Results for crystals that contain zinc: volume per atom and density of states near the Fermi level

All values below come from WC calculations in SIESTA and give the volume per atom and density of states near the Fermi level of 14 crystals that contain zinc.

| crystal | volume per atom (Å³) | DOS within 0.2 eV of the Fermi level (states/eV per atom) |
|---|---|---|
| YZn (CsCl type) | 21.67 | 1.1 |
| LaZn (CsCl type) | 25.02 | 1.0 |
| ZnNi (R-3m) | 11.61 | 0.7 |
| ZnAu2SnO4 (P-3m1) | 14.07 | 0.7 |
| Mn3Zn4Ag (Cmmm) | 13.49 | 0.6 |
| CaZnAg (C2/m) | 21.13 | 0.6 |
| Li4ZnIn2Co (R3m) | 15.32 | 0.5 |
| ZnIn3Pt2 (R3m) | 20.70 | 0.4 |
| Mg2ZnCuO4 (R3m) | 9.54 | 0.4 |
| Li2Zn (P6/mmm) | 14.47 | 0.4 |
| LaZn2InAs (P4/nmm) | 21.46 | 0.4 |
| LaZn2SnAs (P4/nmm) | 21.74 | 0.3 |
| YZn5 (P6/mmm) | 16.09 | 0.3 |
| ZnPd (P4/mmm) | 13.74 | 0.2 |

Of all entries, LaZn has the largest volume per atom, 25.02 Å³, and Mg2ZnCuO4 the smallest, 9.54 Å³. The volume per atom and the density of states near the Fermi level show no clear relation here. Of the crystals listed, 3 contain lanthanum. Their mean volume per atom is 22.74 Å³, that of the others 15.62 Å³.